Volumes per atom for a set of crystals of space group R-3 that contain oxygen

This table collects calculated volumes per atom for 13 crystals of space group R-3 that contain oxygen. The calculations were carried out in SevenNet 0.13.0 with SevenNet-0. Unlike the other columns, the mean atomic mass comes straight from the formula rather than from the calculations.

```
crystal,volume per atom (Å³),mean atomic mass (u)
La3YO6,17.70,60.16
LaNbSn2O6,15.95,56.52
ScIn3O6,12.98,48.54
CaHgC2O6,12.78,36.07
Lu2YAlO6,12.65,56.18
BaTiB2O6,12.47,30.28
MgSnO3,11.74,38.20
Sc3GaO6,11.45,30.06
Sm2TiAlO6,11.39,47.16
AlInO3,10.88,37.96
GaFeO3,10.32,34.71
Li2NbVO6,10.30,25.37
MgSnB2O6,9.96,26.06
```

The data suggest that the volume per atom tends to increase with the mean atomic mass, even if not every crystal follows this. Sm2TiAlO6 and CaHgC2O6 are a case where the tendency fails, since Sm2TiAlO6 has the higher mean atomic mass (47.16 u compared with 36.07 u) but a volume per atom that is smaller (11.39 Å³ compared with 12.78 Å³). With nearly equal mean atomic mass, 56.52 u for LaNbSn2O6 and 56.18 u for Lu2YAlO6, the two crystals still have a clearly different volume per atom, 15.95 Å³ and 12.65 Å³. The volume per atom is largest for La3YO6, at 17.70 Å³, and smallest for MgSnB2O6, at 9.96 Å³.